**Crystals that contain germanium: band gaps**

This page collects calculated band gaps for 12 crystals that contain germanium. The calculations used HSEsol in VASP 6.6.1. All calculations start from structures relaxed with PBE. The column for mean atomic mass comes from the formula alone.

```
crystal	band gap (eV)	mean atomic mass (u)
SiGeO4 (C2)	5.64	27.45
TiGe2O6 (C222)	5.53	32.12
HfTiGe2O8 (I-4m2)	4.30	41.63
Ge2N2O (Cmc2_1)	3.92	37.85
TiGe2SnO6 (R3m)	2.49	40.78
GeSe2 (I-42d)	2.43	76.86
ZnGeP2 (I-42d)	1.89	49.99
Ge2As2O (Cmc2_1)	1.31	62.22
Ge5Te3SeS (Cm)	0.89	85.70
Ge2BiSbTe5 (Cm)	0.21	123.78
CaZnGeSe3 (P-6)	0.00	69.17
GeBiSbTe4 (P2/m)	0.00	130.54
```

In this table, the mean atomic mass tends to drop as the band gap rises. GeSe2 breaks the pattern when set beside Ge2As2O. Its band gap is larger (2.43 eV against 1.31 eV). Its mean atomic mass, however, is higher (76.86 u against 62.22 u). Averaged over the 6 crystals that contain oxygen, the band gap is 3.87 eV. For the rest it is 0.90 eV.